### Calculated maximum gap near the Fermi level and maximum atomic spin moment of point defects in crystals that contain germanium

Below, 9 point defects in crystals that contain germanium are listed together with their maximum gap near the Fermi level and maximum atomic spin moment. All values were obtained from calculations with LDA in CP2K. Prior to these calculations, the structures were relaxed with PBEsol.

<table>
<tr><th>crystal</th><th>crystal structure</th><th>defect</th><th>max. gap near the Fermi level (eV)</th><th>max. spin moment of an atom (μB)</th></tr>
<tr><td>KAlGeO4</td><td>P31c</td><td>V-doped, cell of 42 atoms</td><td>3.412</td><td>0.958</td></tr>
<tr><td>SiGeN2O</td><td>Cm</td><td>8.33% S</td><td>2.751</td><td>0.270</td></tr>
<tr><td>Si3Ge3N8</td><td>P-6</td><td>N vacancy (next to 3 Si), cell of 27 atoms</td><td>2.141</td><td>0.243</td></tr>
<tr><td>Ge3N4</td><td>I-43d</td><td>B-doped, cell of 28 atoms</td><td>1.962</td><td>0.110</td></tr>
<tr><td>SiGe5N8</td><td>F-43m</td><td>3.12% C</td><td>1.319</td><td>0.380</td></tr>
<tr><td>MgGa2GeN4</td><td>I-4</td><td>Ge vacancy, cell of 39 atoms</td><td>1.295</td><td>0.859</td></tr>
<tr><td>GeC</td><td>P3m1</td><td>Ge vacancy (site 4 of 5), cell of 29 atoms</td><td>1.281</td><td>0.673</td></tr>
<tr><td>MgZnGeO4</td><td>Imma</td><td>N-doped, cell of 28 atoms</td><td>1.020</td><td>0.574</td></tr>
<tr><td>SiGeS4</td><td>I-4</td><td>Cl-doped, cell of 30 atoms</td><td>0.889</td><td>0.391</td></tr>
</table>

Among the crystals listed, V-doped KAlGeO4 has the largest maximum atomic spin moment, at 0.958 μB, and B-doped Ge3N4 the smallest, at 0.110 μB. The maximum gap near the Fermi level and the maximum atomic spin moment vary largely independently of each other in the table.